The table below lists the formation energy, band gap, lattice parameter c and mean nearest-neighbour distance of 15 crystals of space group I4/m that contain oxygen, which I calculated with LDA in the unnamed code.

```
crystal,formation energy (eV/atom),band gap (eV),c (Å),mean nearest-neighbour distance (Å)
Sr2TiMoO6,-3.180,0.00,7.779,2.087
Sr2CaRuO6,-2.531,0.00,8.232,2.049
TiMoPb2O6,-2.241,0.00,7.843,2.103
In2CdSiO6,-1.804,0.29,7.290,1.868
ZnIn2SiO6,-1.975,0.85,7.066,1.852
ZnGa2SiO6,-1.874,1.04,6.538,1.786
TaPb2BiO6,-1.960,1.18,8.527,2.127
ZnAl2SiO6,-2.281,1.85,6.466,1.769
Sc2ZnSiO6,-2.971,2.00,7.135,1.835
Sr2HfPbO6,-2.857,2.55,8.333,2.155
Sr2ZrTiO6,-3.593,2.76,8.016,2.076
Sr2HfTiO6,-3.619,2.83,7.985,2.074
Ca2ZrTiO6,-3.553,2.90,7.921,2.035
Sr2ZrHfO6,-3.677,3.88,8.237,2.155
Sr2HfSnO6,-3.156,4.43,8.158,2.143
```

The lattice parameter c ranges from 6.466 Å for ZnAl2SiO6 to 8.527 Å for TaPb2BiO6. As a rule in this table, a larger mean nearest-neighbour distance goes together with a larger lattice parameter c. An exception is TiMoPb2O6: its mean nearest-neighbour distance is larger than that of Sr2CaRuO6 (2.103 Å against 2.049 Å), yet its lattice parameter c is smaller (7.843 Å against 8.232 Å). Likewise, Sr2TiMoO6 does not follow the trend when set against Sr2HfTiO6: with 2.087 Å its mean nearest-neighbour distance is larger than the 2.074 Å of Sr2HfTiO6, and still its lattice parameter c is smaller (7.779 Å vs. 7.985 Å). Down one group, with everything else fixed, the lattice parameter c goes up step by step: ZnAl2SiO6 6.466 Å, ZnGa2SiO6 6.538 Å, ZnIn2SiO6 7.066 Å.

Measured band gaps are usually larger than those calculated with LDA.